Crystals of 5 elements: band gaps

We calculated the band gaps of 13 crystals of 5 elements. The method was HSE06, and the program was VASP. All calculations start from structures that PBE had already relaxed. The mean atomic mass is given for reference. It is obtained from the formula, not from the calculations.

| crystal | structure | band gap (eV) | mean atomic mass (u) |
|---|---|---|---|
| Y2AlGa3In2N8 | Pm | 1.94 | 47.23 |
| BaNa2MgN2O8 | P-3 | 6.43 | 25.97 |
| BaSrHfTiO6 | Cm | 4.28 | 54.73 |
| Na2BiSbTeS3 | Cm | 1.40 | 75.06 |
| Na2Pb6BiSbO12 | R-3 | 2.07 | 82.36 |
| CsKAgSbCl6 | F-43m | 2.26 | 61.43 |
| Ba4ZrTiSn2O12 | I4/mmm | 3.35 | 55.89 |
| KNaPbPN | Pmm2 | 0.00 | 62.85 |
| BaTiSnPbO6 | P4_2/mmc | 4.00 | 60.71 |
| BaCaLuAsO6 | P4/nmm | 4.87 | 52.33 |
| Sc2BiSbTe4Se2 | Pm | 0.90 | 108.90 |
| NaLiTiCu2Se4 | P-42m | 2.29 | 57.86 |
| In2CuAgSe2S2 | C2 | 0.91 | 77.89 |

Mean atomic mass and band gap tend to move in opposite directions. Where the mean atomic mass is higher, the band gap is usually smaller. BaTiSnPbO6 and Y2AlGa3In2N8 run against this trend. BaTiSnPbO6 has the higher mean atomic mass (60.71 u against 47.23 u). Yet its band gap is larger, at 4.00 eV against 1.94 eV. Averaged over the 5 crystals that contain barium, the band gap is 4.59 eV. Averaged over the rest, it is 1.47 eV. The band gap of BaNa2MgN2O8 is the largest in this set, at 6.43 eV. At the other end, KNaPbPN has a band gap of 0.00 eV.